# Table of shear modulus, lattice parameter c and bulk modulus for crystals of space group R-3m that contain sulfur

For 6 crystals of space group R-3m that contain sulfur, the shear modulus, lattice parameter c and bulk modulus were computed with LDA using GPAW 26.7.0, and the results are collected in the following table.

| crystal | shear modulus (GPa) | c (Å) | bulk modulus (GPa) |
|---|---|---|---|
| LiAlS2 | 52 | 17.753 | 71 |
| LiYS2 | 35 | 17.964 | 57 |
| NaYS2 | 35 | 19.383 | 54 |
| KYS2 | 33 | 21.345 | 53 |
| RbYS2 | 32 | 22.350 | 52 |
| CsBiS2 | 24 | 23.660 | 46 |

The lattice parameters c range from 17.753 Å for LiAlS2 to 23.660 Å for CsBiS2. No crystal is out of place: the order by lattice parameter c and the order by bulk modulus are exact opposites. In LiYS2 17.964 Å, NaYS2 19.383 Å, KYS2 21.345 Å, RbYS2 22.350 Å, where one element is exchanged for successive members of the same group, the lattice parameter c grows from each compound to the next.